Each row of the table is one of 16 crystals of space group Cmcm, and the columns give the longitudinal speed of sound, bulk modulus and Debye temperature. These values were obtained by calculation with PBEsol in VASP.

| crystal | longitudinal speed of sound (km/s) | bulk modulus (GPa) | elastic Debye temperature (K) |
|---|---|---|---|
| K2AuBi | 2.1 | 17 | 116 |
| K2AuSb | 2.5 | 19 | 137 |
| K2AuAs | 2.7 | 23 | 160 |
| K2NiAs2 | 3.3 | 24 | 212 |
| K2AuP | 2.9 | 25 | 174 |
| K2CuP | 3.8 | 25 | 234 |
| SrPb | 2.8 | 31 | 163 |
| CaGa | 4.6 | 40 | 310 |
| InSb | 3.2 | 47 | 191 |
| Ag2SiO3 | 4.3 | 73 | 277 |
| LaPd | 3.5 | 75 | 178 |
| Al3SbAs2 | 4.9 | 79 | 308 |
| GdCN2F | 5.0 | 86 | 412 |
| Li4SiO4 | 8.3 | 95 | 758 |
| LaPt | 3.3 | 95 | 170 |
| MoO3 | 6.6 | 115 | 492 |

As a rough rule, crystals with a higher bulk modulus also tend to have a higher longitudinal speed of sound. The trend breaks for LaPt and CaGa: LaPt has a higher bulk modulus (95 GPa, against 40 GPa for CaGa), but the longitudinal speed of sound of LaPt is lower, at 3.3 km/s against 4.6 km/s. In K2AuP 25 GPa, K2AuAs 23 GPa, K2AuSb 19 GPa, K2AuBi 17 GPa, a single element is replaced by the next one down its group each time, and the bulk modulus goes down with each replacement.